**Computed values for crystals that contain magnesium: band gap, effective electron mass, formation energy and mean nearest-neighbour distance**

The table below covers 17 crystals that contain magnesium. For each one it gives the band gap, effective electron mass, formation energy and mean nearest-neighbour distance as I computed them with LDA in SIESTA 5.4.2.

```
crystal,structure,band gap (eV),electron mass (mₑ),formation energy (eV/atom),mean nearest-neighbour distance (Å)
K4Mg4Sb3As,I4mm,1.24,0.145,-0.685,3.0171
K2Mg2SbAs,Imma,1.28,0.135,-0.711,2.9806
MgScTe2I,I-4m2,0.71,0.456,-0.998,2.7892
CaMg3Se4,Pm-3m,1.48,0.269,-1.519,2.7699
Ca2MgS3,P-3m1,2.20,0.403,-2.243,2.6966
CaMgSe2,C2/m,2.24,0.227,-1.620,2.6622
RbMg2AsSe,I-4m2,0.62,0.131,-0.759,2.6585
Mg2Cd2TeSe3,P3m1,0.96,0.110,-0.795,2.6092
Mg2PI,P3m1,1.19,0.186,-0.745,2.5393
Mg2ZnCdS4,Pm,2.37,0.199,-1.129,2.3885
Mg3Ga2Cl2O5,I4/mmm,1.74,0.398,-2.174,2.1221
MgSn3O4,Pmm2,0.43,0.393,-1.774,2.1051
MgCdSn2O4,Pm,0.51,0.416,-1.676,2.0705
Mg4ZrGeO8,I-4,3.03,0.380,-2.840,1.8825
Mg4SiSnO8,F-43m,3.19,0.330,-2.924,1.8683
MgZnMo2O8,P2,2.29,1.377,-2.562,1.8547
MgZnSi2O6,R3,4.96,0.394,-2.988,1.8062
```

Of all the entries, MgZnMo2O8 comes out with the largest effective electron mass (1.377 mₑ), while the smallest effective electron mass belongs to Mg2Cd2TeSe3 (0.110 mₑ). I see a tendency for a higher formation energy to come with a smaller effective electron mass, with a few entries that don't follow it. One case that doesn't fit is MgScTe2I compared with Mg4SiSnO8. The formation energy of MgScTe2I is -0.998 eV/atom and that of Mg4SiSnO8 is -2.924 eV/atom, but the effective electron mass of MgScTe2I (0.456 mₑ) is larger than the 0.330 mₑ of Mg4SiSnO8. Averaged over the 3 crystals that contain zinc, the effective electron mass is 0.657 mₑ. For the rest it is 0.284 mₑ. As a caveat, this kind of calculation can't tell which of these crystals can be made, and a few exist only on paper.